The following table summarises calculated maximum atomic spin moment, formation energy and mean nearest-neighbour distance for 7 crystals that contain tellurium, obtained with PBEsol in VASP 6.6.1. Unlike the other columns, the mean atomic mass does not come from the calculations. It is fixed by the formula of each crystal.

| crystal | structure | max. spin moment of an atom (μB) | mean atomic mass (u) | formation energy (eV/atom) | mean nearest-neighbour distance (Å) |
|---|---|---|---|---|---|
| MnPb2TeSe2 | P3m1 | 4.226 | 125.81 | −0.3371 | 2.900 |
| FeAg2GeTe4 | I-42m | 2.737 | 106.83 | 0.2246 | 2.713 |
| CdCoTe2 | Cm | 1.526 | 106.64 | 0.0314 | 2.557 |
| MnGeTe2 | P4/mmm | 4.055 | 95.69 | −0.0304 | 2.877 |
| FeGe2Te2Se | P3m1 | 2.848 | 89.21 | 0.0321 | 2.753 |
| MgFeTe2 | P-4m2 | 3.217 | 83.84 | −0.1459 | 2.653 |
| Co2TeO | P3m1 | 2.075 | 65.37 | −0.2850 | 2.007 |

Among all entries, the largest mean nearest-neighbour distance is found for MnPb2TeSe2 and the smallest mean nearest-neighbour distance for Co2TeO, with values of 2.900 Å and 2.007 Å respectively. On the whole, the mean nearest-neighbour distance follows the maximum atomic spin moment, with crystals of larger maximum atomic spin moment mostly showing a larger mean nearest-neighbour distance. The trend does not hold for every pair. For MgFeTe2 the maximum atomic spin moment is 3.217 μB, larger than the 2.737 μB of FeAg2GeTe4, but the mean nearest-neighbour distance of MgFeTe2 is 2.653 Å, which is smaller than the 2.713 Å found for FeAg2GeTe4.